Table of elastic constant C11, refractive index, bulk modulus and static permittivity for crystals of four elements

Listed here are 10 crystals of four elements, each with its elastic constant C11, refractive index, bulk modulus and static permittivity as calculated in VASP at the PBE level.

\begin{tabular}{lrrrrr}
\hline
crystal & structure & C11 (GPa) & long-wavelength refractive index & bulk modulus (GPa) & static relative permittivity \\
\hline
ScAlInN3 & P3m1 & 376.1 & 2.9 & 197 & 37.7 \\
AlGaAg2O4 & P-3m1 & 246.9 & 2.4 & 145 & 11.1 \\
LiTa2AgO6 & R3 & 192.1 & 2.4 & 111 & 61.4 \\
LiNbTeO6 & R3 & 211.7 & 2.3 & 109 & 29.9 \\
LaTi2TaO8 & I-4m2 & 295.4 & 2.3 & 169 & 24.8 \\
Mg2ZnCdS4 & I-42m & 76.3 & 2.2 & 58 & 8.1 \\
Ba2CaWO6 & I4/m & 181.9 & 2.1 & 111 & 29.1 \\
Sr2HfGeO6 & Fm-3m & 298.4 & 2.1 & 167 & 31.1 \\
Cs2SnH6O6 & R-3 & 29.4 & 1.7 & 20 & 7.0 \\
K2LiAlF6 & Fm-3m & 60.7 & 1.4 & 48 & 8.9 \\
\hline
\end{tabular}

On the whole, the bulk modulus follows the elastic constant C11: where the elastic constant C11 is higher, the bulk modulus tends to be higher too. The tendency does not hold for LiNbTeO6 and Ba2CaWO6. Although the elastic constant C11 of LiNbTeO6 is higher (211.7 GPa against 181.9 GPa), its bulk modulus is lower than that of Ba2CaWO6 (109 GPa against 111 GPa). The elastic constant C11 ranges from 29.4 GPa for Cs2SnH6O6 up to 376.1 GPa for ScAlInN3.